# Crystals of space group P4_2/mnm, with calculated density, minimum optical phonon frequency, mean nearest-neighbour distance and maximum zone-centre phonon frequency without LO shift

Listed below are 11 crystals of space group P4_2/mnm. For each, the density, minimum optical phonon frequency, mean nearest-neighbour distance and maximum zone-centre phonon frequency without LO shift were calculated with PET-OMat-S, using UPET 0.3.1.

```
crystal,density (g/cm³),min. optical phonon at Γ (cm⁻¹),mean nearest-neighbour distance (Å),"max. phonon at Γ, no LO shift (cm⁻¹)"
Tl3Ru,11.840,23.74,2.75,193
In3Fe,7.826,43.74,2.63,251
Nb2ZnSe6,5.536,-38.82,2.56,255
V2Al,5.085,73.88,2.48,451
CdO,5.966,28.77,2.20,468
MgO,2.619,101.27,1.97,596
TiO2,4.131,-118.71,1.96,769
Ta2PtO6,9.628,54.84,2.03,838
CaTa2O6,7.125,41.21,2.03,841
Ta2PdO6,8.390,48.92,2.02,845
Ta2ZnO6,8.137,29.64,2.01,853
```

These data show no clear dependence of the minimum optical phonon frequency on the maximum zone-centre phonon frequency without LO shift. The highest minimum optical phonon frequency in the table belongs to MgO, at 101.27 cm⁻¹. The lowest belongs to TiO2, at −118.71 cm⁻¹. Some phonon frequencies in the table may be negative. These are imaginary frequencies. Their presence means that the structure is unstable in the form given.